The table below lists the substitution energy, distance to the site's neighbours and density of states near the Fermi level of 6 point defects in crystals that contain cobalt, all calculated with PBE in Quantum ESPRESSO.

```
crystal  crystal structure                      defect  substitution energy (eV)  mean distance to neighbours (Å)  DOS within 0.4 eV of the Fermi level (states/eV per atom)
Fe7Co                Im-3m  Ni-doped, cell of 32 atoms                      0.18                            2.483                                                        0.8
CoSi2             fluorite  Ni-doped, cell of 24 atoms                      0.04                            2.348                                                        0.3
Co9S8                Fm-3m   P-doped, cell of 34 atoms                      0.43                            2.115                                                        0.5
Co                     fcc  Ag-doped, cell of 27 atoms                      1.46                            2.577                                                        1.1
CoNi2S4           I4_1/amd  Ag-doped, cell of 28 atoms                      1.24                            2.414                                                        0.6
VFeCoGe              F-43m  Ta-doped, cell of 32 atoms                      0.17                            2.539                                                        0.7
```

On the whole, the density of states near the Fermi level goes up with the distance to the site's neighbours: where the distance to the site's neighbours is larger, the density of states near the Fermi level is mostly higher too. Compare Ni-doped CoSi2 with P-doped Co9S8: the distance to the site's neighbours is 2.348 Å for Ni-doped CoSi2 and 2.115 Å for P-doped Co9S8, so Ni-doped CoSi2 has the larger distance to the site's neighbours. Even so, its density of states near the Fermi level of 0.3 states/eV per atom is lower than the 0.5 states/eV per atom of P-doped Co9S8. The density of states near the Fermi level is highest for Ag-doped Co (1.1 states/eV per atom) and lowest for Ni-doped CoSi2 (0.3 states/eV per atom).